In this example, GPAW 26.7.0 and r2SCAN were used to calculate the band gaps for 9 crystals that contain indium, and the results are collected in the table below. These calculations start from structures that had already been relaxed with PBEsol. The mean atomic mass in the table is not a calculated result. It follows directly from the chemical formula.

| crystal | structure | mean atomic mass (u) | band gap (eV) |
|---|---|---|---|
| In4Cu | Ccce | 105 | 0.00 |
| Hf2In2O7 | C2/m | 64 | 3.24 |
| AlIn | P4/mmm | 71 | 0.00 |
| GaInAsP | Pmn2_1 | 73 | 1.03 |
| Al2GaInN4 | P3m1 | 37 | 1.52 |
| Al2InAs2P | I-4m2 | 58 | 1.71 |
| MgAlInO4 | Imma | 33 | 3.37 |
| YScInN3 | I4mm | 48 | 1.07 |
| VInO4 | P-42_1m | 38 | 1.14 |

One trend stands out: when the band gap is larger, the mean atomic mass is in most cases lower. Exceptions do occur, such as Hf2In2O7 compared with VInO4. With 3.24 eV against 1.14 eV, Hf2In2O7 has the larger band gap, but its mean atomic mass (64 u) is higher than that of VInO4 (38 u). Splitting the table into two groups helps. Those that contain oxygen, 3 crystals in all, average 2.58 eV in band gap, compared with 0.89 eV for the rest.